Table of density and mean nearest-neighbour distance for crystals of space group R-3m

The table lists the density and mean nearest-neighbour distance of 14 crystals of space group R-3m, calculated with MACE-MPA-0 in MACE 0.3.16. The mean atomic mass is given by the composition and needs no calculation.

```json
[
  {"crystal": "CaMg", "density (g/cm³)": 1.633, "mean nearest-neighbour distance (Å)": 3.50, "mean atomic mass (u)": 32.2},
  {"crystal": "GaInP2", "density (g/cm³)": 5.435, "mean nearest-neighbour distance (Å)": 2.62, "mean atomic mass (u)": 61.6},
  {"crystal": "Mg3Cd2O5", "density (g/cm³)": 5.607, "mean nearest-neighbour distance (Å)": 2.19, "mean atomic mass (u)": 37.8},
  {"crystal": "NiRh", "density (g/cm³)": 10.431, "mean nearest-neighbour distance (Å)": 2.61, "mean atomic mass (u)": 80.8},
  {"crystal": "K2TaNbO6", "density (g/cm³)": 5.628, "mean nearest-neighbour distance (Å)": 2.19, "mean atomic mass (u)": 44.8},
  {"crystal": "Li2Ti3NbO8", "density (g/cm³)": 4.056, "mean nearest-neighbour distance (Å)": 2.01, "mean atomic mass (u)": 27.0},
  {"crystal": "B", "density (g/cm³)": 2.503, "mean nearest-neighbour distance (Å)": 1.72, "mean atomic mass (u)": 10.8},
  {"crystal": "ZnHg", "density (g/cm³)": 10.444, "mean nearest-neighbour distance (Å)": 2.86, "mean atomic mass (u)": 133.0},
  {"crystal": "Fe4Co3", "density (g/cm³)": 8.088, "mean nearest-neighbour distance (Å)": 2.52, "mean atomic mass (u)": 57.2},
  {"crystal": "K2ZrAl2O6", "density (g/cm³)": 2.945, "mean nearest-neighbour distance (Å)": 1.96, "mean atomic mass (u)": 29.0},
  {"crystal": "MnS", "density (g/cm³)": 4.312, "mean nearest-neighbour distance (Å)": 2.56, "mean atomic mass (u)": 43.5},
  {"crystal": "MnCoPt6", "density (g/cm³)": 17.360, "mean nearest-neighbour distance (Å)": 2.69, "mean atomic mass (u)": 160.5},
  {"crystal": "VMnN2", "density (g/cm³)": 6.646, "mean nearest-neighbour distance (Å)": 2.02, "mean atomic mass (u)": 33.5},
  {"crystal": "Al2CdSO3", "density (g/cm³)": 4.673, "mean nearest-neighbour distance (Å)": 2.07, "mean atomic mass (u)": 35.2}
]
```

Of all entries, CaMg has the largest mean nearest-neighbour distance (3.50 Å) and B the smallest mean nearest-neighbour distance (1.72 Å). Crystals with a higher mean atomic mass tend to have a larger mean nearest-neighbour distance. Fe4Co3 has a higher mean atomic mass than CaMg, 57.2 u against 32.2 u. Its mean nearest-neighbour distance is nevertheless smaller, 2.52 Å against 3.50 Å.